# Calculated maximum gap near the Fermi level, change in volume per atom and distance to the site's neighbours of point defects in crystals that contain oxygen

The table lists maximum gap near the Fermi level, change in volume per atom and distance to the site's neighbours for 7 point defects in crystals that contain oxygen. All values were calculated with LDA in GPAW.

```
crystal    crystal structure                      defect  max. gap near the Fermi level (eV)  change in volume (%)  mean distance to neighbours (Å)
SiO2                P4_12_12                       25% B                                 5.6                -12.27                           1.4464
ZnO              zinc blende                     12.5% N                                 0.6                 -0.27                           1.8927
MgZnGe2O6                 R3  Al-doped, cell of 40 atoms                                 3.3                 -0.59                           1.9022
Ta2O5                   Cmmm                       20% N                                 1.5                  1.95                           1.9079
BaZrO3      cubic perovskite                    14.3% Nb                                 3.0                 -1.10                           1.9985
HfTi3O8                 C222  Sc-doped, cell of 36 atoms                                 2.3                  1.26                           2.0549
ZrSO                   P2_13  Cl-doped, cell of 24 atoms                                 1.9                  4.86                           2.4272
```

A larger change in volume per atom tends to go with a larger distance to the site's neighbours. This is a tendency, not a strict rule. The tendency does not hold for ZnO with 12.5% N and BaZrO3 with 14.3% Nb. Here ZnO with 12.5% N has the larger change in volume per atom, -0.27 % against -1.10 %, but a smaller distance to the site's neighbours, 1.8927 Å against 1.9985 Å. Of all crystals listed, Cl-doped ZrSO has the largest distance to the site's neighbours (2.4272 Å) and SiO2 with 25% B the smallest (1.4464 Å).